For 9 crystals that contain gallium, unnamed-code calculations at the PBEsol level give the band gaps shown below. The column of mean atomic mass follows directly from each formula.

| crystal | structure | mean atomic mass (u) | band gap (eV) |
|---|---|---|---|
| GaN | P3m1 | 42 | 1.87 |
| GaGeTe | R-3m | 90 | 0.12 |
| V3Ga | Pm-3n | 56 | 0.00 |
| GaAl3As4 | P-43m | 56 | 1.06 |
| HoGa2 | P6/mmm | 101 | 0.00 |
| GaSn15 | I-42m | 116 | 0.00 |
| Ga7PdAs8 | F-43m | 75 | 0.00 |
| AgGaS2 | I-42d | 60 | 0.93 |
| GaO | R-3m | 43 | 0.98 |

As mean atomic mass rises, band gap mostly falls. GaGeTe and V3Ga break the pattern. The mean atomic mass of GaGeTe is higher (90 u against 56 u), but its band gap is larger (0.12 eV against 0.00 eV). With PBEsol, calculated band gaps tend to be smaller than measured ones.